### Computed values for crystals that contain cobalt: densities of states near the Fermi level

Here are densities of states near the Fermi level for 7 crystals that contain cobalt. The calculations used PBE and were carried out in CP2K 2026.2. The mean atomic mass comes straight from the formula. It is not an output of the calculations.

\begin{tabular}{lrr}
\hline
crystal & mean atomic mass (u) & DOS within 0.2 eV of the Fermi level (states/eV per atom) \\
\hline
TaCoRuMo (Pmmm) & 109.23 & 1.1 \\
CdFeCo2 (P4/mmm) & 71.53 & 0.9 \\
TiCoNiCu (P4mm) & 57.26 & 0.4 \\
Na2FeCoAs2 (P-4m2) & 51.77 & 0.5 \\
InCo2CuO4 (C2/m) & 45.03 & 0.4 \\
CaCo2CO (Fmmm) & 37.19 & 0.5 \\
Al6Co (Immm) & 31.55 & 0.3 \\
\hline
\end{tabular}

There is a trend here. As the mean atomic mass goes up, the density of states near the Fermi level tends to go up too. Expect some exceptions. Here is a case that breaks the rule. TiCoNiCu has a mean atomic mass of 57.26 u, CaCo2CO one of 37.19 u. So the mean atomic mass is higher for TiCoNiCu. Its density of states near the Fermi level is 0.4 states/eV per atom, though, and that is lower than 0.5 states/eV per atom for CaCo2CO.